I ran WC calculations in FLEUR MaX-R8.1 on 18 crystals of three elements, and the table below collects their minimum direct gaps. The geometries come from an earlier relaxation with PBEsol. Mean atomic masses come from the chemical formulas and are not part of the computed results.

```
crystal,structure,mean atomic mass (u),minimum direct gap (eV)
GaInN2,P-4m2,53.14,0.28
Ru2SiGe,P2_1,75.71,0.29
Ru4Si3Ge,R3,70.15,0.29
CdPb3S4,R-3m,107.78,0.50
Cd2SeS,P6_3mc,83.96,0.60
HfGe5N8,R-3m,46.69,0.85
BaCa2As2,Cmc2_1,73.47,0.87
Al3SbAs2,I-4m2,58.76,1.09
ZrTiO4,R-3m,33.85,1.85
SrSnO3,Imma,50.87,1.92
MgZnO2,Pmc2_1,30.42,2.04
SrBe2N2,I4/mcm,26.73,2.04
K2SnCl6,Fm-3m,45.51,2.34
YVO4,I4_1/a,33.97,2.74
NbAlO4,Pnc2,30.65,3.35
GaAl3N4,Pm,25.84,3.49
NaLi2H3,P-3m1,6.65,3.70
ZrHf3O8,I-42m,62.89,4.36
```

- For minimum direct gap, the range runs from 0.28 eV for GaInN2 up to 4.36 eV for ZrHf3O8.
- I see a tendency for a larger minimum direct gap to go with a lower mean atomic mass. It is not without exceptions.
- I note an exception in ZrHf3O8 and ZrTiO4. The minimum direct gap is 4.36 eV for ZrHf3O8 and 1.85 eV for ZrTiO4, and the mean atomic mass is 62.89 u and 33.85 u, so the mean atomic mass of ZrHf3O8 is higher.
- Likewise, Cd2SeS and GaInN2 do not follow the pattern. The larger minimum direct gap belongs to Cd2SeS (0.60 eV vs. 0.28 eV for GaInN2), while the mean atomic mass of Cd2SeS, 83.96 u, is higher than that of GaInN2, 53.14 u.
- Mean minimum direct gap: 0.48 eV for the 3 crystals that contain germanium, 2.08 eV for all others.